## The lattice parameter a, minimum optical phonon frequency and density of states near the Fermi level of crystals of space group R3m that contain nitrogen from calculation

Using the unnamed code and LDA, we determined the lattice parameter a, minimum optical phonon frequency and density of states near the Fermi level of 6 crystals of space group R3m that contain nitrogen. The table summarizes these results.

```json
[
  {"crystal": "ZrVSiN", "a (Å)": 3.075, "min. optical phonon at Γ (cm⁻¹)": 178.49, "DOS within 0.2 eV of the Fermi level (states/eV per atom)": 0.626},
  {"crystal": "ZrTiSiN", "a (Å)": 3.071, "min. optical phonon at Γ (cm⁻¹)": 167.05, "DOS within 0.2 eV of the Fermi level (states/eV per atom)": 0.521},
  {"crystal": "ZrMoSiN", "a (Å)": 3.168, "min. optical phonon at Γ (cm⁻¹)": 159.35, "DOS within 0.2 eV of the Fermi level (states/eV per atom)": 0.717},
  {"crystal": "ZrNbSiN", "a (Å)": 3.242, "min. optical phonon at Γ (cm⁻¹)": 150.17, "DOS within 0.2 eV of the Fermi level (states/eV per atom)": 0.380},
  {"crystal": "ZrWSiN", "a (Å)": 3.171, "min. optical phonon at Γ (cm⁻¹)": 142.59, "DOS within 0.2 eV of the Fermi level (states/eV per atom)": 0.613},
  {"crystal": "ZrTaSiN", "a (Å)": 3.236, "min. optical phonon at Γ (cm⁻¹)": 127.00, "DOS within 0.2 eV of the Fermi level (states/eV per atom)": 0.408}
]
```

Of the crystals listed, ZrVSiN had the highest minimum optical phonon frequency (178.49 cm⁻¹) and ZrTaSiN the lowest (127.00 cm⁻¹). Crystals with a larger lattice parameter a mostly showed a lower minimum optical phonon frequency.

One deviation concerned ZrVSiN and ZrTiSiN. Although ZrVSiN had the larger lattice parameter a, with 3.075 Å against 3.071 Å, its minimum optical phonon frequency (178.49 cm⁻¹) was higher than that of ZrTiSiN (167.05 cm⁻¹). Along the series ZrVSiN 178.49 cm⁻¹, ZrNbSiN 150.17 cm⁻¹, ZrTaSiN 127.00 cm⁻¹, in which one element was replaced by the next one down its group, the minimum optical phonon frequency fell at every step.